# Tabulated formation energy and volume per atom for crystals that contain sulfur

The table that follows gives calculated values of formation energy and volume per atom for 12 crystals that contain sulfur. All calculations were run in SevenNet 0.13.0 with SevenNet-0.

```
crystal       structure  formation energy (eV/atom)  volume per atom (Å³)
Pb2SeS            P-4m2                       -0.43                37.998
Ba2ZnS3             P-6                       -1.49                37.678
Ba6Sr6Pb4S3O       Fmm2                       -1.13                36.373
SnPb2SeS2          P3m1                       -0.50                27.351
WS3              P6/mmm                       -0.01                27.228
Ga2TeS2          I4_1md                       -0.59                27.115
CsLiSO             P3m1                       -0.91                26.683
Mg2Hg3SeS4          R3m                       -0.60                26.241
Lu2BeP2S          P-6m2                       -1.05                23.449
Zn3CdS4            P3m1                       -0.75                21.624
Ga2Cu2SeS3       I4/mmm                       -0.20                17.056
SrZrS2F2           P4mm                       -2.48                16.728
```

In this set, knowing the volume per atom of a crystal says little about its formation energy. Similar as they are in volume per atom (17.056 Å³ for Ga2Cu2SeS3, 16.728 Å³ for SrZrS2F2), these two crystals are far apart in formation energy (-0.20 eV/atom and -2.48 eV/atom). Of the crystals listed, 4 contain selenium. Their mean formation energy is -0.43 eV/atom, against -1.05 eV/atom for the remainder.